The table lists the effective electron mass, Poisson's ratio and longitudinal speed of sound of 10 crystals of space group C2, as calculated with PBEsol in the unnamed plane-wave code.

```
crystal       electron mass (mₑ)  Poisson's ratio  longitudinal speed of sound (km/s)
Nb2Ag2N3F3                   1.7           0.4107                               4.554
LaYTa2O8                     1.3           0.3046                               5.603
Cd2As3P                      0.2           0.2936                               3.684
Ga4Cu2P2SeS3                 0.1           0.2931                               5.460
Cd2Ge2AsP3                   0.1           0.2867                               4.877
Cd2AsP3                      0.3           0.2818                               4.196
Si3Ge3N8                     0.4           0.2741                               9.094
CaMg5N4                      0.2           0.2498                               8.250
Si3CO8                       0.5          -0.0021                               6.112
Si6GeSnO16                   0.9          -0.1133                               4.254
```

Within this set, the Poisson's ratio and the effective electron mass vary without a clear connection. The mean effective electron mass is 0.2 mₑ for the 4 crystals that contain phosphorus and 0.8 mₑ for all others.